## Calculated density, Debye temperature and shear modulus of crystals that contain cadmium

The following table gives the density, Debye temperature and shear modulus of 14 crystals that contain cadmium. Every value in it was calculated with Stillinger-Weber in LAMMPS.

```
crystal        structure  density (g/cm³)  elastic Debye temperature (K)  shear modulus (GPa)
CdHg4Te4Se           I-4             7.67                         151.85                 16.1
CdHg3TeSeS2         Amm2             7.35                         188.52                 21.5
Zn2CdTe3          Cmc2_1             5.75                         200.72                 20.2
ZnCd2Hg2Se5         Imm2             6.73                         213.46                 24.8
ZnCd3Te3S            R3m             5.65                         215.29                 22.9
Cd4HgTeSe4            Cm             6.27                         218.05                 25.5
ZnCdHg2SeS3         Pmm2             6.45                         221.09                 23.7
Zn2CdTe2Se            Cm             5.70                         230.48                 25.2
ZnCd3HgSe5            Cm             6.20                         236.32                 28.1
Zn3Cd2TeSe4         Imm2             5.57                         253.18                 28.2
Cd3HgSe2S2          Pmm2             5.99                         256.32                 31.8
Zn4Cd2TeSe2S3         Cm             5.05                         297.01                 33.3
Cd6TeS5               C2             5.08                         297.02                 36.3
Zn3Cd2SeS4            Cm             4.66                         320.19                 34.4
```

At one end of the range in shear modulus stands Cd6TeS5 with 36.3 GPa, at the other CdHg4Te4Se with 16.1 GPa. Broadly, I see Debye temperature and shear modulus rising and falling together here, in the sense that a higher Debye temperature tends to come with a higher shear modulus. Not every pair fits. For Zn2CdTe3 and CdHg3TeSeS2 the Debye temperature is 200.72 K and 188.52 K, the shear modulus 20.2 GPa and 21.5 GPa, so Zn2CdTe3 has the lower shear modulus in spite of its higher Debye temperature. If I average the shear modulus over the 7 crystals that contain sulfur, I get 29.1 GPa. For the rest the mean is 24.0 GPa.